**Minimum optical phonon frequency, formation energy and band gap of crystals of space group Cmc2_1**

For 7 crystals of space group Cmc2_1, we calculated the minimum optical phonon frequency, formation energy and band gap. The calculations used PBE and were carried out in Quantum ESPRESSO 7.5. The mean atomic mass needs no simulation. Each formula determines it.

| crystal | min. optical phonon at Γ (cm⁻¹) | formation energy (eV/atom) | band gap (eV) | mean atomic mass (u) |
|---|---|---|---|---|
| Ti2N2O | 114.1 | −1.8504 | 2.11 | 27.95 |
| Si2N2O | 176.7 | −1.6348 | 4.87 | 20.04 |
| Cs2S3 | 28.7 | −0.8425 | 1.36 | 72.40 |
| K2S3 | 55.9 | −0.8072 | 1.27 | 34.88 |
| Rb2S3 | 40.1 | −0.8069 | 1.30 | 53.42 |
| Si2As2O | 72.5 | −0.6768 | 1.23 | 44.40 |
| CdPb2As2 | 27.8 | −0.0346 | 0.42 | 135.33 |

The minimum optical phonon frequency is highest for Si2N2O (176.7 cm⁻¹) and lowest for CdPb2As2 (27.8 cm⁻¹). In most cases, the crystals with the higher minimum optical phonon frequency show the lower mean atomic mass. Si2As2O and K2S3 break the pattern. The minimum optical phonon frequency of Si2As2O, 72.5 cm⁻¹, is higher than the 55.9 cm⁻¹ of K2S3. Even so, its mean atomic mass is higher: 44.40 u against 34.88 u.

Band gaps calculated with PBE usually come out smaller than measured ones.